Below are 8 films that contain fluorine with their band gap and mean nearest-neighbour distance. The values come from PBE calculations in SIESTA.

```
crystal,crystal structure,film,band gap (eV),mean nearest-neighbour distance (Å)
YF3(10-10),P-3m1,6.8 Å,7.2,2.22
CaF2(111),fluorite,15.6 Å,7.0,2.38
YOF(0001),R-3m,6.3 Å,5.0,2.31
PbF2(111),fluorite,10.4 Å,4.2,2.54
PdF4(110),I4_1md,9.3 Å,0.0,1.91
Ag2F(11-20),CdI2 type,4.6 Å,0.0,2.44
Sn3F(0001),–,"12 Å, H-capped, F at the surface",0.0,2.42
VNiF(11-20),R3m,3.9 Å,0.0,2.12
```

The extremes of mean nearest-neighbour distance are PbF2(111) with 2.54 Å and PdF4(110) with 1.91 Å. No consistent trend connects the mean nearest-neighbour distance with the band gap in the table.